### Calculated lattice parameter a and formation energy for crystals of space group I-42m that contain sulfur

The lattice parameter a and formation energy of 11 crystals of space group I-42m that contain sulfur were computed in SevenNet at the SevenNet-0 level and are listed here.

```
crystal      a (Å)  formation energy (eV/atom)
FeCu2GeS4     5.33                     −0.3459
ZnAg2SiS4     5.33                     −0.4712
ZnCu2GeS4     5.34                     −0.4597
CoCu2SnS4     5.42                     −0.3249
Cu2ZnSnS4     5.47                     −0.4676
FeCu2SnS4     5.47                     −0.3564
HfZnCu2S4     5.47                     −0.7744
Zn2InAgS4     5.65                     −0.6054
Li2CdSnS4     5.73                     −0.8659
Mg2GaAgS4     5.76                     −0.9591
Ba3Sr3Pb2SO   7.89                     −1.2262
```

Where the formation energy is higher, the lattice parameter a is usually smaller. Compare FeCu2SnS4 with ZnAg2SiS4: the formation energy is −0.3564 eV/atom against −0.4712 eV/atom, while the lattice parameter a is 5.47 Å against 5.33 Å, so FeCu2SnS4 has the larger lattice parameter a despite the higher formation energy. For the rest of the table the mean lattice parameter a is 6.07 Å, compared with 5.42 Å for the 6 crystals that contain copper.